The table below lists the surface energy and mean nearest-neighbour distance of 9 films with (010) faces, calculated with PET-OMAD-S in UPET.

```
crystal         crystal structure    film  surface energy (J/m²)  mean nearest-neighbour distance (Å)
ZrTiC2(010)                  Pmmn   9.6 Å                   2.90                                2.012
TiSi2(010)                   Fddd  10.2 Å                   2.21                                2.506
Cu2Pt(010)                 P2_1/m   4.1 Å                   2.12                                2.495
HfMoAs4(010)                   Cm  10.1 Å                   1.55                                2.568
PdGe(010)                    Pnma   5.3 Å                   1.26                                2.463
Sc4AlN5(010)                 Immm   8.9 Å                   1.22                                2.137
Y3AlO6(010)                    Cm   5.2 Å                   1.04                                1.960
Si2Ge2SnC(010)               Imm2   3.8 Å                   0.85                                2.266
PdBi2(010)                   C2/m   6.5 Å                   0.61                                2.782
```

The mean nearest-neighbour distance does not appear to follow the surface energy in any consistent way here. PdBi2(010) tops the table for mean nearest-neighbour distance with 2.782 Å, while Y3AlO6(010) comes last with 1.960 Å.